# Calculated formation energies of crystals of space group Cmcm

We calculate the formation energies of 11 crystals of space group Cmcm. We use PBE and run the calculations in VASP. The table below shows the results. The mean atomic mass is not a calculated result. It follows from the formula alone.

| crystal | formation energy (eV/atom) | mean atomic mass (u) |
|---|---|---|
| ZnIn2Ge | 0.116 | 91.91 |
| SiGe2 | 0.032 | 57.78 |
| TmFe6Sb6 | 0.000 | 94.97 |
| SmCr2GaC | −0.130 | 67.22 |
| ZrSbH3 | −0.139 | 43.20 |
| SrAl4Co | −0.279 | 42.41 |
| V3Fe2Si3 | −0.405 | 43.60 |
| K4As3 | −0.430 | 54.45 |
| CoW3B3 | −0.445 | 91.84 |
| MgTiCl3 | −1.001 | 35.70 |
| VPO4 | −2.238 | 24.32 |

VPO4 shows the lowest formation energy, −2.238 eV/atom. ZnIn2Ge shows the highest, 0.116 eV/atom. As a rule, a higher formation energy comes with a higher mean atomic mass. The rule is a tendency, not a law. An exception is ZrSbH3 against CoW3B3. Its formation energy is higher (−0.139 eV/atom against −0.445 eV/atom), yet its mean atomic mass is lower (43.20 u against 91.84 u).